**Results for crystals that contain caesium: effective electron mass and band gap**

For 10 crystals that contain caesium, the effective electron mass and band gap were calculated with MS2, using VASP, and are collected in the table. Structural relaxation had been carried out separately, with r2SCAN, prior to these calculations. Values of mean atomic mass are taken from the formula and were not calculated.

```
crystal	mean atomic mass (u)	electron mass (mₑ)	band gap (eV)
CsSnIBr2 (P4/mmm)	108	0.070	0.328
Cs3LuBr6 (Fm-3m)	105	0.408	4.788
Cs3LaBr6 (Fm-3m)	102	0.481	4.739
Cs3YBr6 (Fm-3m)	97	0.426	4.796
CsSnBr2Cl (P4/mmm)	89	0.120	0.574
Cs2Ba2Br3Cl3 (Pmm2)	89	0.467	4.841
Cs2Sn2Br3Cl3 (Pmm2)	85	0.245	0.984
Cs2Cd2Br3Cl3 (Pmm2)	84	0.220	1.556
Cs2Ca2Br3Cl3 (Pmm2)	69	0.380	5.442
CsNaBeF4 (P6_3)	34	0.580	6.863
```

Crystals with a larger band gap mostly have a larger effective electron mass as well. Not all crystals follow this pattern. For Cs2Ca2Br3Cl3, the band gap is 5.442 eV and thus larger than the 4.739 eV of Cs3LaBr6, while the effective electron mass of Cs2Ca2Br3Cl3 (0.380 mₑ) is smaller than that of Cs3LaBr6 (0.481 mₑ). The effective electron mass is largest for CsNaBeF4 and smallest for CsSnIBr2, with values of 0.580 mₑ and 0.070 mₑ respectively. Among the listed crystals, 3 contain tin. Their mean effective electron mass is 0.145 mₑ, compared with 0.423 mₑ for the rest.